### Results for films that contain hafnium: density of states near the Fermi level and work function

For 7 films that contain hafnium, the density of states near the Fermi level and work function were calculated with WC using SIESTA 5.4.2, and the results are gathered in the following table. The geometries were not relaxed anew here, but taken from an earlier relaxation with PBE.

| crystal | crystal structure | film | DOS within 0.2 eV of the Fermi level (states/eV per atom) | work function (eV) |
|---|---|---|---|---|
| HfTaSi(110) | Fmmm | 6.7 Å | 0.961 | 3.5 |
| HfReTe2S2(110) | Imm2 | 15.8 Å | 0.344 | 4.7 |
| HfCo2Si2(100) | I4/mmm | 7.5 Å | 1.006 | 4.4 |
| ZrHf2C3(10-10) | P-3m1 | 8.6 Å | 0.637 | 3.6 |
| Zr2HfN3(10-10) | P-3m1 | 8.4 Å | 0.491 | 3.3 |
| HfNbO4(001) | I4_1/a | 7.8 Å | 0.844 | 3.7 |
| HfTiSi2(010) | P2_1/m | 3.7 Å | 0.743 | 4.0 |

Within this set, HfReTe2S2(110) has the largest work function, at 4.7 eV, whereas Zr2HfN3(10-10) has the smallest work function, at 3.3 eV. For the crystals considered here, knowing the work function says little about the density of states near the Fermi level, as no consistent relation between them can be seen.